**Computed formation energy and mean nearest-neighbour distance of crystals that contain niobium**

r2SCAN+D3(BJ) calculations in VASP 6.6.1 gave the formation energy and mean nearest-neighbour distance listed here for 11 crystals that contain niobium. The mean atomic mass was derived from the formula alone.

```
crystal     structure  formation energy (eV/atom)  mean nearest-neighbour distance (Å)  mean atomic mass (u)
NbS2        CdI2 type                     −1.2441                                 2.47                  52.3
TaNb3S8         P-6m2                     −1.2649                                 2.47                  59.7
Nb2Sn2SeS7       P3m1                     −0.7038                                 2.54                  60.6
NbWS4              Cm                     −1.1217                                 2.42                  67.5
NbReWSnS8        Pmm2                     −0.6286                                 2.44                  69.8
NbSe2             R3m                     −0.9774                                 2.60                  83.6
NbW3Se4S4          Cm                     −0.8746                                 2.45                  90.7
Nb2W2Se7S        P3m1                     −0.8172                                 2.54                  94.9
NbWSe4           C2/m                     −0.7907                                 2.54                  98.8
NbTe2            Pa-3                     −0.1337                                 2.81                 116.0
Hf2TaNbTe8       C2/m                     −0.6872                                 2.82                 137.6
```

In most pairs of crystals, the one with the higher mean atomic mass also had the higher formation energy. NbSe2 and Nb2Sn2SeS7 did not fit the tendency. NbSe2 had the higher mean atomic mass, 83.6 u against 60.6 u, and still the lower formation energy, −0.9774 eV/atom against −0.7038 eV/atom.